### Calculated density of states near the Fermi level, Fermi velocity and lattice parameter a of crystals of the CsCl type

Using r2SCAN+D3(BJ)-ATM as implemented in the unnamed code, we obtain the density of states near the Fermi level, Fermi velocity and lattice parameter a of 7 crystals of the CsCl type, shown in the table.

```
crystal  DOS within 0.2 eV of the Fermi level (states/eV per atom)  mean Fermi velocity (×10⁵ m/s)   a (Å)
ZnAg                                                          0.23                            15.3  3.1296
ThP                                                           0.72                             5.2  3.5433
ThAs                                                          0.77                             4.9  3.6356
ThSb                                                          0.91                             4.4  3.8478
ThSn                                                          1.60                             3.7  3.8638
ThBi                                                          0.99                             4.1  3.9219
LaMg                                                          1.00                             3.7  3.9495
```

The lattice parameter a ranges from 3.1296 Å for ZnAg to 3.9495 Å for LaMg. The lattice parameter a mostly decreases as the Fermi velocity increases: a higher Fermi velocity usually comes with a smaller lattice parameter a. Compared with ThSn, ThBi has a higher Fermi velocity (4.1 ×10⁵ m/s against 3.7 ×10⁵ m/s) but a larger lattice parameter a (3.9219 Å against 3.8638 Å), contrary to the trend. Moving one element down its group gives the series ThP 3.5433 Å, ThAs 3.6356 Å, ThSb 3.8478 Å, ThBi 3.9219 Å, and the lattice parameter a grows at each step.